Crystals that contain germanium, bulk modulus and elastic constant C11

The table below holds the bulk modulus and elastic constant C11 for 10 crystals that contain germanium. All values are computed with SevenNet-l3i5 in SevenNet 0.13.0.

| crystal | structure | bulk modulus (GPa) | C11 (GPa) |
|---|---|---|---|
| ZrGe3Sn4 | P3m1 | 55.05 | 63 |
| GeSn | zinc blende | 54.75 | 74 |
| GeSnSe2 | P4/mmm | 53.51 | 89 |
| Cd4SiGeO8 | P3m1 | 93.89 | 101 |
| LiPd2Ge | Heusler | 123.63 | 130 |
| CdGeN2 | P3m1 | 123.32 | 162 |
| Hf3Co3Si2Ge | P-6 | 176.90 | 237 |
| TiWGe | I4mm | 200.09 | 249 |
| MgCdGeSnO6 | R3 | 134.66 | 272 |
| Mn3Fe3Ge2 | R-3m | 192.39 | 310 |

On the whole, a higher bulk modulus goes with a higher elastic constant C11 in this table. Compare ZrGe3Sn4 with GeSnSe2. With 55.05 GPa against 53.51 GPa, ZrGe3Sn4 has a higher bulk modulus, yet its elastic constant C11 of 63 GPa is lower than the 89 GPa of GeSnSe2. The 4 crystals that contain tin have a mean bulk modulus of 74.49 GPa, the others one of 151.70 GPa.